For 10 crystals of space group Imm2 that contain carbon, I calculated the density, volume per atom and formation energy with PBE in CP2K 2026.2. The results are in the table below.

```
crystal      density (g/cm³)  volume per atom (Å³)  formation energy (eV/atom)
Si7C3                   2.81                  13.7                      0.1724
Si2C                    2.90                  13.0                      0.0907
VSi4SnC4                4.09                  13.4                      0.3104
Ti2CN                   4.89                  10.3                     −0.8357
Cd2WC2                  7.43                  19.3                      1.0155
ZrHfNb3CN4              8.93                  11.5                     −1.2276
Hf2TiTaNbC5            10.66                  11.5                     −0.9084
Ti2W2CN                10.80                  12.5                     −0.5901
TaMoC2                 11.44                  10.9                     −0.2356
Hf2Ta2NbC5             12.42                  11.7                     −0.8671
```

At 19.3 Å³, the volume per atom of Cd2WC2 is the largest in the table. That of Ti2CN, at 10.3 Å³, is the smallest. The formation energy and the volume per atom tend to rise together: crystals with a higher formation energy mostly show a larger volume per atom. An exception can be seen in TaMoC2, whose formation energy (−0.2356 eV/atom) is higher than that of Hf2Ta2NbC5 (−0.8671 eV/atom), while its volume per atom (10.9 Å³) is smaller than that of Hf2Ta2NbC5 (11.7 Å³).